Net spin moment per atom and band gap on the k-point mesh of crystals of space group Pmc2_1

For 11 crystals of space group Pmc2_1 I computed the net spin moment per atom and band gap on the k-point mesh using PBE+U as implemented in VASP. The values are collected below. Gaps under 0.1 eV are given as zero.

```
crystal    net moment per atom (μB)  gap on the k-point mesh (eV)
RbKV2F10                      0.000                          2.21
NaFeSnO4                      0.000                          1.89
Hf2MnCdO6                     0.000                          2.64
KNb2VO7                       0.182                          1.84
CsMnF5                        0.429                          2.30
NaHfFeO4                      0.000                          2.24
K2MnCrF10                     0.357                          1.80
MnNi3B2O8                     0.643                          0.16
RbTa2CrO7                     0.273                          2.14
BaSrGd4O8                     0.000                          3.37
SrEuGd4O8                     2.500                          1.64
```

I see the net spin moment per atom and the band gap on the k-point mesh moving in opposite directions in most cases: a crystal with a larger net spin moment per atom usually has a smaller band gap on the k-point mesh. Compare CsMnF5 with NaFeSnO4: the first has the larger net spin moment per atom (0.429 μB against 0.000 μB) and still the larger band gap on the k-point mesh (2.30 eV against 1.89 eV).